### Net spin moments per atom of crystals of three elements: calculated values

Scope: 9 crystals of three elements. Quantities: net spin moments per atom. Method: PBEsol, run in Quantum ESPRESSO. The column for mean atomic mass follows directly from each formula and involves no calculation of the crystal.

| crystal | structure | mean atomic mass (u) | net moment per atom (μB) |
|---|---|---|---|
| HfFe2W | P4/mmm | 119 | 0.5 |
| CrTlF3 | cubic perovskite | 63 | 0.8 |
| FeCo2Sn3 | Cmmm | 88 | 0.3 |
| Cu2NCl | P-6m2 | 44 | 0.1 |
| MnFeAu2 | Pmmm | 126 | 0.0 |
| ZrVH3 | Cmcm | 29 | 0.1 |
| Cr3Ga2Fe3 | Amm2 | 58 | 0.7 |
| CaCuF4 | I4/mcm | 30 | 0.2 |
| Li6CoCl8 | Fm-3m | 26 | 0.2 |

The extremes of net spin moment per atom are 0.8 μB for CrTlF3 and 0.0 μB for MnFeAu2. Sorting by net spin moment per atom gives no clear ordering of the mean atomic mass.